# Calculated band gap, electron affinity and ionisation energy of films with (11-20) faces

Each row is one of 9 films with (11-20) faces, and the columns give its band gap, electron affinity and ionisation energy as calculated with PBE using CP2K. The structures used here come from an earlier relaxation with PBEsol, a different method.

| crystal | crystal structure | film | band gap (eV) | electron affinity (eV) | ionisation energy (eV) |
|---|---|---|---|---|---|
| Li2HCl(11-20) | R-3m | 15.0 Å | 3.9 | 1.822 | 5.688 |
| BN(11-20) | wurtzite | 12.7 Å | 4.1 | 2.648 | 6.701 |
| Al2GaInSb4(11-20) | R3m | 8.8 Å | 0.7 | 3.995 | 4.709 |
| GaAlP2(11-20) | R3m | 11.6 Å | 1.2 | 4.456 | 5.641 |
| GaAlAs2(11-20) | P3m1 | 8.0 Å | 1.6 | 3.794 | 5.375 |
| Zn4CdSe5(11-20) | R3m | 6.1 Å | 1.9 | 3.626 | 5.566 |
| MgGaInO4(11-20) | R3m | 6.7 Å | 1.8 | 4.311 | 6.158 |
| ScAgS2(11-20) | R3m | 7.4 Å | 1.7 | 3.989 | 5.688 |
| WO3(11-20) | P6/mmm | 8.6 Å | 0.6 | 6.205 | 6.841 |

- Compare the band gap and electron affinity columns: a larger band gap tends to go with a smaller electron affinity.
- Not every pair follows this. For MgGaInO4(11-20) and GaAlAs2(11-20) the band gap is 1.8 eV and 1.6 eV, and the electron affinity is 4.311 eV and 3.794 eV, so MgGaInO4(11-20) has the larger band gap but the larger electron affinity.
- The largest electron affinity in the table belongs to WO3(11-20) (6.205 eV), the smallest to Li2HCl(11-20) (1.822 eV).